For 18 point defects in crystals that contain magnesium, the table gives maximum atomic spin moment and maximum gap near the Fermi level as calculated with r2SCAN in VASP. The crystal structures were relaxed beforehand with another method, PBEsol.

```json
[
  {"crystal": "Mg3Al2O6", "crystal structure": "R3m", "defect": "16.7% N", "max. spin moment of an atom (μB)": 0.69, "max. gap near the Fermi level (eV)": 1.72},
  {"crystal": "CaMgC2O6", "crystal structure": "R-3", "defect": "C vacancy, cell of 39 atoms", "max. spin moment of an atom (μB)": 0.57, "max. gap near the Fermi level (eV)": 3.00},
  {"crystal": "Mg2GeSnN4", "crystal structure": "Pc", "defect": "12.5% Cu", "max. spin moment of an atom (μB)": 0.55, "max. gap near the Fermi level (eV)": 1.06},
  {"crystal": "MgCdSn2O6", "crystal structure": "R3", "defect": "Sn vacancy (site 2 of 2), cell of 39 atoms", "max. spin moment of an atom (μB)": 0.55, "max. gap near the Fermi level (eV)": 1.78},
  {"crystal": "MgGeO3", "crystal structure": "C2/m", "defect": "25% In", "max. spin moment of an atom (μB)": 0.48, "max. gap near the Fermi level (eV)": 2.91},
  {"crystal": "Mg2SiSnN4", "crystal structure": "I-4", "defect": "Mg vacancy (site 1 of 2), cell of 31 atoms", "max. spin moment of an atom (μB)": 0.34, "max. gap near the Fermi level (eV)": 1.52},
  {"crystal": "Mg2TiO4", "crystal structure": "Imma", "defect": "O vacancy (next to 3 Mg and 1 Ti), cell of 27 atoms", "max. spin moment of an atom (μB)": 0.33, "max. gap near the Fermi level (eV)": 2.12},
  {"crystal": "Mg4Te3Se", "crystal structure": "P-4m2", "defect": "As-doped, cell of 32 atoms", "max. spin moment of an atom (μB)": 0.33, "max. gap near the Fermi level (eV)": 1.91},
  {"crystal": "MgCdSeS", "crystal structure": "R3m", "defect": "P-doped, cell of 28 atoms", "max. spin moment of an atom (μB)": 0.29, "max. gap near the Fermi level (eV)": 1.47},
  {"crystal": "MgZnCd2S4", "crystal structure": "P3m1", "defect": "Sb-doped, cell of 32 atoms", "max. spin moment of an atom (μB)": 0.29, "max. gap near the Fermi level (eV)": 0.82},
  {"crystal": "MgGeN2", "crystal structure": "P3m1", "defect": "Ga-doped, cell of 36 atoms", "max. spin moment of an atom (μB)": 0.27, "max. gap near the Fermi level (eV)": 0.72},
  {"crystal": "MgSe", "crystal structure": "zinc blende", "defect": "Au-doped, cell of 54 atoms", "max. spin moment of an atom (μB)": 0.26, "max. gap near the Fermi level (eV)": 2.42},
  {"crystal": "Mg4Si3SnN8", "crystal structure": "P-4", "defect": "H interstitial, cell of 33 atoms", "max. spin moment of an atom (μB)": 0.25, "max. gap near the Fermi level (eV)": 2.26},
  {"crystal": "Mg3AsP", "crystal structure": "Pmm2", "defect": "Mg vacancy (site 1 of 3), cell of 29 atoms", "max. spin moment of an atom (μB)": 0.21, "max. gap near the Fermi level (eV)": 1.38},
  {"crystal": "Cs2Mg2I3Br3", "crystal structure": "P-6m2", "defect": "Ag-doped, cell of 30 atoms", "max. spin moment of an atom (μB)": 0.19, "max. gap near the Fermi level (eV)": 3.89},
  {"crystal": "MgSnAs2", "crystal structure": "I-42d", "defect": "As vacancy, cell of 31 atoms", "max. spin moment of an atom (μB)": 0.12, "max. gap near the Fermi level (eV)": 0.51},
  {"crystal": "MgH2O2", "crystal structure": "–", "defect": "Li-doped, sheet, cell of 35 atoms", "max. spin moment of an atom (μB)": 0.10, "max. gap near the Fermi level (eV)": 3.93},
  {"crystal": "Li6MgCl8", "crystal structure": "Fm-3m", "defect": "Cl vacancy (5-fold site), cell of 29 atoms", "max. spin moment of an atom (μB)": 0.06, "max. gap near the Fermi level (eV)": 3.83}
]
```

The maximum gap near the Fermi level does not follow the maximum atomic spin moment in any clear way across these crystals.